**Calculated values of lattice parameter c, density and mean nearest-neighbour distance across crystals of space group Cmme**

Below we give the lattice parameter c, density and mean nearest-neighbour distance for 6 crystals of space group Cmme, as calculated with rev-vdW-DF2 in VASP. We derive the mean atomic mass from each formula, independently of the calculations.

```
crystal  mean atomic mass (u)  c (Å)  density (g/cm³)  mean nearest-neighbour distance (Å)
FeTe                    91.72  6.278            6.978                                 2.53
FeSe                    67.41  5.570            6.103                                 2.33
MgSn2O3                 51.62  4.811            4.742                                 2.12
ZnSn2O3                 58.47  4.788            5.374                                 2.13
CdSn2O3                 66.30  4.620            6.232                                 2.20
P                       30.97  4.011            2.806                                 2.19
```

A higher mean atomic mass mostly goes with a larger lattice parameter c in this set. The trend does not hold for CdSn2O3 and MgSn2O3. Although the mean atomic mass of CdSn2O3 is higher (66.30 u against 51.62 u), its lattice parameter c is smaller (4.620 Å against 4.811 Å). FeTe has the largest lattice parameter c in the table (6.278 Å), and P has the smallest lattice parameter c (4.011 Å).